# Calculated maximum atomic spin moment and volume per atom of crystals of two elements

Calculations with PBE+U in the unnamed plane-wave code supplied the maximum atomic spin moment and volume per atom shown below for 8 crystals of two elements.

\begin{tabular}{lrr}
\hline
crystal & max. spin moment of an atom (μB) & volume per atom (Å³) \\
\hline
NdTe (rock salt) & 3.15 & 32.309 \\
NdSe (rock salt) & 3.08 & 26.694 \\
NdS (rock salt) & 3.04 & 23.696 \\
TmMg3 (Cu3Au type) & 1.03 & 26.830 \\
GdCd (CsCl type) & 7.36 & 27.087 \\
CoO (rock salt) & 2.45 & 9.741 \\
FeF2 (rutile) & 3.44 & 12.871 \\
FeO (rock salt) & 3.57 & 10.238 \\
\hline
\end{tabular}

Across the table, the maximum atomic spin moment does not follow the volume per atom in any evident way.